## Computed ionisation energy, surface energy, electron affinity and minimum direct gap for a set of films that contain oxygen

The 9 films that contain oxygen below are listed with their ionisation energy, surface energy, electron affinity and minimum direct gap, computed by r2SCAN in GPAW.

| crystal | crystal structure | film | ionisation energy (eV) | surface energy (J/m²) | electron affinity (eV) | minimum direct gap (eV) |
|---|---|---|---|---|---|---|
| TiSiO4(010) | Cmmm | 9.4 Å | 7.6 | 1.4 | 6.6 | 1.00 |
| TiO2(110) | rutile | 16.2 Å | 7.6 | 0.8 | 5.6 | 2.04 |
| AlInO3(11-20) | R3c | 10.3 Å | 6.8 | 1.5 | 4.4 | 2.41 |
| NbAlO4(001) | C2/m | 18.5 Å | 7.2 | 0.9 | 3.5 | 3.74 |
| ZnSn2O3(100) | C2/m | 8.9 Å | 5.1 | 0.4 | 2.9 | 2.40 |
| Al2O3(11-20) | R3m | 9.1 Å | 7.0 | 1.7 | 2.8 | 4.29 |
| MgHf2O5(001) | Cmcm | 5.2 Å | 5.7 | 2.0 | 1.8 | 4.24 |
| LuYO3(11-20) | P3m1 | 7.3 Å | 4.6 | 1.6 | 1.4 | 3.24 |
| RbO(010) | Immm | 11.9 Å | 2.7 | 0.3 | 1.0 | 1.69 |

MgHf2O5(001) has the highest surface energy in the table, 2.0 J/m². The lowest is that of RbO(010), 0.3 J/m². Crystals with a larger minimum direct gap tend to have a higher surface energy. Counter to this, ZnSn2O3(100) combines a larger minimum direct gap than TiSiO4(010) (2.40 eV against 1.00 eV) with a lower surface energy (0.4 J/m² against 1.4 J/m²). Similar minimum direct gap does not imply similar surface energy: AlInO3(11-20) and ZnSn2O3(100) have values of minimum direct gap of 2.41 eV and 2.40 eV, yet values of surface energy of 1.5 J/m² and 0.4 J/m².